We calculated the change in volume per atom and distance to the site's neighbours of 6 selenium-doped crystals with PBE+D4, using CP2K. The results are summarized in the table.

| crystal | crystal structure | defect | change in volume (%) | mean distance to neighbours (Å) |
|---|---|---|---|---|
| Mg2AsH | P4/mmm | Se-doped, cell of 32 atoms | 0.7 | 2.86 |
| Si3N4 | I-43d | Se-doped, cell of 28 atoms | 6.0 | 2.24 |
| CaBr2 | Pnnm | Se-doped, cell of 24 atoms | -0.3 | 2.91 |
| SbSBr | Pnma | Se-doped, cell of 24 atoms | 1.1 | 2.74 |
| InAs | Imm2 | Se-doped, +3% biaxial strain in the (110) plane, cell of 32 atoms | 0.4 | 2.81 |
| AlIn2SbP2 | P3m1 | Se-doped, cell of 24 atoms | 2.1 | 2.68 |

At 2.91 Å, the distance to the site's neighbours of Se-doped CaBr2 is the largest in the set. At the other end is Se-doped Si3N4, with 2.24 Å. On the whole, the change in volume per atom and the distance to the site's neighbours move in opposite directions: a larger change in volume per atom mostly goes with a smaller distance to the site's neighbours. One exception is Se-doped Mg2AsH. Its change in volume per atom of 0.7 % is larger than the 0.4 % of Se-doped InAs, but its distance to the site's neighbours, 2.86 Å, is larger than that of Se-doped InAs, 2.81 Å.